## Point defects in crystals that contain cadmium, calculated maximum gap near the Fermi level, substitution energy, change in volume per atom and distance to the site's neighbours

The table below lists the maximum gap near the Fermi level, substitution energy, change in volume per atom and distance to the site's neighbours of 13 point defects in crystals that contain cadmium, calculated with HSE06 in the unnamed code.

| crystal | crystal structure | defect | max. gap near the Fermi level (eV) | substitution energy (eV) | change in volume (%) | mean distance to neighbours (Å) |
|---|---|---|---|---|---|---|
| CdS | wurtzite | Te-doped, cell of 48 atoms | 1.3 | 3.44 | 1.5 | 2.845 |
| CdSiP2 | I-42d | Pt-doped, cell of 40 atoms | 1.1 | 0.28 | -1.7 | 2.363 |
| Mg2CdSeS2 | Cmc2_1 | Au-doped, cell of 36 atoms | 1.8 | 4.27 | 0.1 | 2.569 |
| CdTe | wurtzite | Hg-doped, cell of 36 atoms | 1.4 | 0.66 | 0.0 | 2.844 |
| CdSnO3 | Pnma | Ge-doped, cell of 40 atoms | 2.6 | 0.42 | -1.9 | 1.940 |
| ZnCd5Se2S4 | Cm | Cl-doped, cell of 24 atoms | 1.7 | 1.02 | 2.7 | 2.768 |
| GaCd2AgTe4 | I-42m | Sn-doped, cell of 32 atoms | 0.8 | 1.34 | 2.1 | 2.906 |
| MgCd5S6 | P3m1 | As-doped, cell of 36 atoms | 1.7 | 2.77 | 0.7 | 2.603 |
| Cd5S4O | I-4m2 | P-doped, cell of 30 atoms | 0.9 | 2.66 | 0.3 | 2.555 |
| CdCu2SiS4 | Pmn2_1 | Sb-doped, cell of 32 atoms | 0.8 | 2.89 | 3.3 | 2.491 |
| CdCN2 | R-3m | Al-doped, cell of 32 atoms | 2.7 | -0.73 | -2.9 | 2.045 |
| Zn4CdTe4Se | Imm2 | Hg-doped, cell of 50 atoms | 1.8 | 0.76 | 0.0 | 2.756 |
| CdGeP2 | I-42d | Se-doped, cell of 32 atoms | 0.9 | 2.86 | 1.6 | 2.509 |

On the whole, the change in volume per atom tended to be smaller where the maximum gap near the Fermi level was larger. Cl-doped ZnCd5Se2S4 and P-doped Cd5S4O went against the tendency. The maximum gap near the Fermi level was larger for Cl-doped ZnCd5Se2S4 (1.7 eV) than for P-doped Cd5S4O (0.9 eV), while the change in volume per atom of Cl-doped ZnCd5Se2S4 (2.7 %) was larger than that of P-doped Cd5S4O (0.3 %).